### Defect formation energy, maximum shift of a host atom and maximum gap near the Fermi level in a set of silicon interstitials

The table lists 11 silicon interstitials. For each, it gives the defect formation energy, maximum shift of a host atom and maximum gap near the Fermi level. All values were calculated with r2SCAN in VASP.

```
crystal   crystal structure                             defect  defect formation energy (eV)  max. shift of a host atom (Å)  max. gap near the Fermi level (eV)
SiC                  P6_3mc  Si interstitial, cell of 49 atoms                          10.2                           0.22                               0.291
MgSiN2               Pna2_1  Si interstitial, cell of 33 atoms                           8.7                           0.91                               1.834
Si5GeN8                  Pm  Si interstitial, cell of 29 atoms                           6.6                           0.27                               1.844
YScSi2O7                 C2  Si interstitial, cell of 34 atoms                           5.3                           1.27                               2.184
BaSi6N8O               Imm2  Si interstitial, cell of 33 atoms                           5.1                           0.68                               1.374
Si3Ge5                P-43m  Si interstitial, cell of 33 atoms                           4.6                           0.09                               0.527
Si3Ge4Sn              P-43m  Si interstitial, cell of 33 atoms                           4.4                           0.14                               0.289
Si15Ge                 Amm2  Si interstitial, cell of 33 atoms                           4.3                           0.14                               0.564
Si                  diamond  Si interstitial, cell of 55 atoms                           4.2                           0.08                               0.722
Si5GeSn2              P-42m  Si interstitial, cell of 33 atoms                           3.9                           0.06                               0.386
MgSiAs2               I-42d  Si interstitial, cell of 33 atoms                           3.2                           0.71                               1.061
```

The maximum gap near the Fermi level and the maximum shift of a host atom tend to rise together. A larger maximum gap near the Fermi level usually comes with a larger maximum shift of a host atom. Some crystals may not follow. The Si interstitial in Si and the Si interstitial in SiC break this trend. The Si interstitial in Si has the larger maximum gap near the Fermi level of the two, 0.722 eV against 0.291 eV. Yet its maximum shift of a host atom is smaller: 0.08 Å against 0.22 Å. The maximum gap near the Fermi level of the Si interstitial in MgSiN2 is 1.834 eV. The maximum gap near the Fermi level of the Si interstitial in Si5GeN8 is 1.844 eV, nearly the same. The maximum shift of a host atom is 0.91 Å for the Si interstitial in MgSiN2 and 0.27 Å for the Si interstitial in Si5GeN8. Among these crystals, the Si interstitial in YScSi2O7 has the largest maximum shift of a host atom. The Si interstitial in Si5GeSn2 has the smallest one. Two conventions apply. The defects are neutral. Atoms are exchanged with the pure elements.